### A survey of band gaps in crystals of three elements

Here we compare 15 crystals of three elements in terms of their band gaps. The values were computed with rMGGAC, using VASP. The crystal structures had been relaxed beforehand with PBEsol. Only the mean atomic mass is not a calculated quantity here. It is determined by the chemical formula.

| crystal | structure | mean atomic mass (u) | band gap (eV) |
|---|---|---|---|
| Mn3Ge2Sn | P6/mmm | 71.5 | 0.00 |
| GaFe6Ge2 | P-62m | 61.1 | 0.00 |
| Fe6Ge2C | P-62m | 54.7 | 0.00 |
| Al3AsP2 | P3m1 | 36.3 | 2.07 |
| Pb3SeS2 | P-3m1 | 127.4 | 0.60 |
| Ga3AsP2 | P3m1 | 57.7 | 2.04 |
| Mn3Ge2Pb | P6/mmm | 86.2 | 0.00 |
| LiTaO2 | P6_3/mmc | 55.0 | 2.32 |
| KTaO2 | P6_3/mmc | 63.0 | 1.69 |
| Fe6Ge2B | P-62m | 54.6 | 0.00 |
| AlFe6Ge2 | P-62m | 56.4 | 0.00 |
| Sr3SeS2 | P-3m1 | 67.7 | 3.00 |
| NaTaO2 | P6_3/mmc | 59.0 | 2.02 |
| Ba3SeS2 | P-3m1 | 92.5 | 2.70 |
| In3AsP2 | P3m1 | 80.2 | 1.48 |

A clear group trend appears in Al3AsP2 2.07 eV, Ga3AsP2 2.04 eV, In3AsP2 1.48 eV, where the band gap decreases step by step as one element moves down its group. The mean atomic mass does not follow the band gap in any recognisable way across this set. The 6 crystals that contain germanium have a mean band gap of 0.00 eV, the others one of 1.99 eV.